Unnamed-code calculations with rVV10 gave the distance to the site's neighbours and maximum gap near the Fermi level of the 11 point defects in crystals that contain selenium tabulated below.

```
crystal     crystal structure                      defect  mean distance to neighbours (Å)  max. gap near the Fermi level (eV)
Sb2TeSe2                  R3m  Si-doped, cell of 35 atoms                           2.9032                                0.23
WMoSe2S2                 P3m1  As-doped, cell of 36 atoms                           2.5764                                0.25
GeSb2Se4                  R3m  Al-doped, cell of 28 atoms                           2.4029                                0.28
MoSe2                P6_3/mmc  Si-doped, cell of 24 atoms                           2.4251                                0.32
W3MoSe8                  Imm2  In-doped, cell of 24 atoms                           2.7145                                0.40
Mo4Te3Se4S                 Pm  As-doped, cell of 24 atoms                           2.5739                                0.40
InSe                      R3m  Rh-doped, cell of 28 atoms                           2.6473                                0.46
WMo3Te7Se                P3m1  Cr-doped, cell of 48 atoms                           2.6877                                0.48
GeSnSe2                Pmn2_1  Br-doped, cell of 32 atoms                           2.9916                                0.51
MoSeS                   P-6m2  Cl-doped, cell of 24 atoms                           2.5261                                0.62
Ge2SeS                 Pmn2_1   N-doped, cell of 32 atoms                           1.9628                                0.96
```

The maximum gap near the Fermi level ranges from 0.23 eV for Si-doped Sb2TeSe2 to 0.96 eV for N-doped Ge2SeS. No clear link between distance to the site's neighbours and maximum gap near the Fermi level appears here. Averaged over the 3 crystals that contain germanium, the maximum gap near the Fermi level is 0.58 eV. Over the others it is 0.40 eV.